Results for crystals of space group Pm-3n: volume per atom and density

Calculations with revPBE, run in VASP 6.6.1, provide the volume per atom and density of the 11 crystals of space group Pm-3n below.

\begin{tabular}{lrr}
\hline
crystal & volume per atom (Å³) & density (g/cm³) \\
\hline
Ir & 15.28 & 20.89 \\
Ru & 14.38 & 11.67 \\
Cr & 11.87 & 7.27 \\
Pd & 16.09 & 10.98 \\
Ge & 20.30 & 5.94 \\
Ag & 19.00 & 9.43 \\
Cs & 129.99 & 1.70 \\
In & 29.22 & 6.53 \\
Mo & 16.21 & 9.83 \\
Sr & 58.12 & 2.50 \\
Pb & 33.82 & 10.17 \\
\hline
\end{tabular}

The table places Ir at the top in density with 20.89 g/cm³ and Cs at the bottom with 1.70 g/cm³. As a rule, the density is lower where the volume per atom is larger, with some exceptions. Against the trend, the density of Pd is higher than that of Cr, 10.98 g/cm³ against 7.27 g/cm³, although its volume per atom is larger, 16.09 Å³ against 11.87 Å³. The higher density of Pd compared with Cr comes from the mean atomic mass, 106.42 u against 52.00 u. This outweighs the larger volume per atom of Pd.